I run PBE calculations in the unnamed code for 11 crystals of four elements, and the table shows the resulting mean nearest-neighbour distance, shear modulus and longitudinal speed of sound.

```
crystal       structure  mean nearest-neighbour distance (Å)  shear modulus (GPa)  longitudinal speed of sound (km/s)
Nb2CrWN2           P4mm                                2.119               166.84                                 7.0
Ti4CrFe2Ni          R3m                                2.543                72.37                                 6.5
Be2AlGa3O8           Pm                                1.738                53.49                                 7.4
AlGaAsP      I2_12_12_1                                2.411                44.44                                 5.9
Zn2SiGeAs4          I-4                                2.426                39.79                                 4.9
KHf2BiO6           C2/m                                2.102                34.50                                 4.5
Al3GaIn2As6        P3m1                                2.513                32.99                                 4.8
Ca2TiSnO6          Pmm2                                2.021                25.22                                 5.4
GaIn2SbAs2        P-3m1                                2.833                18.76                                 3.5
CdPb4Te2Se3          Cm                                3.079                13.40                                 2.8
Sb4Te4SeS            Pm                                2.828                 8.76                                 2.1
```

As a rule, though not a strict one, a crystal with a higher shear modulus also has a higher longitudinal speed of sound. Against this tendency, KHf2BiO6 has a higher shear modulus than Ca2TiSnO6 (34.50 GPa against 25.22 GPa) and yet a lower longitudinal speed of sound (4.5 km/s against 5.4 km/s). The longitudinal speed of sound is highest for Be2AlGa3O8, at 7.4 km/s, and lowest for Sb4Te4SeS, at 2.1 km/s.